### Formation energy and density of states near the Fermi level of crystals that contain titanium

The table below lists the formation energy and density of states near the Fermi level of 18 crystals that contain titanium, all calculated with PBEsol in SIESTA.

| crystal | structure | formation energy (eV/atom) | DOS within 0.2 eV of the Fermi level (states/eV per atom) |
|---|---|---|---|
| La2ScTi | Pmm2 | 0.3198 | 1.942 |
| TiCu | Pnma | -0.0311 | 1.208 |
| TiZn3 | Cu3Au type | -0.1991 | 0.766 |
| Ti3Ru | Cmcm | -0.3811 | 1.012 |
| TiAl2Co | Pmn2_1 | -0.4121 | 0.578 |
| Zr6TiTe2 | P-62m | -0.4526 | 0.805 |
| TiCuN2 | P6_3/mmc | -0.6186 | 0.707 |
| TiAl2Pt | Pmn2_1 | -0.7211 | 0.666 |
| TiWPC | P-6m2 | -0.7345 | 0.396 |
| TiTa2Si2 | P4/mbm | -0.7560 | 0.283 |
| TiTaNb2C4 | P4/mmm | -0.7911 | 0.318 |
| HfTiSi2 | Pmn2_1 | -0.8822 | 0.270 |
| HfTiC2 | I4_1/amd | -0.9650 | 0.144 |
| Hf3TiC4 | Cmmm | -0.9938 | 0.143 |
| Zr2TiMoN2 | Amm2 | -1.3482 | 0.585 |
| TiTa3N4 | P-6m2 | -1.5211 | 0.448 |
| TiN | rock salt | -2.1717 | 0.402 |
| TiWO5 | Amm2 | -2.6286 | 0.093 |

Crystals with a higher formation energy tend to have a higher density of states near the Fermi level as well, though this is not a strict rule. Compare TiTa2Si2 with Zr2TiMoN2. Although TiTa2Si2 has a higher formation energy (-0.7560 eV/atom versus -1.3482 eV/atom), its density of states near the Fermi level is lower (0.283 states/eV per atom versus 0.585 states/eV per atom). La2ScTi has the highest density of states near the Fermi level in the table, at 1.942 states/eV per atom, and TiWO5 has the lowest density of states near the Fermi level, at 0.093 states/eV per atom. Not all of these crystals need be possible to make. Calculations like these cannot settle that, and some of the structures exist only on paper.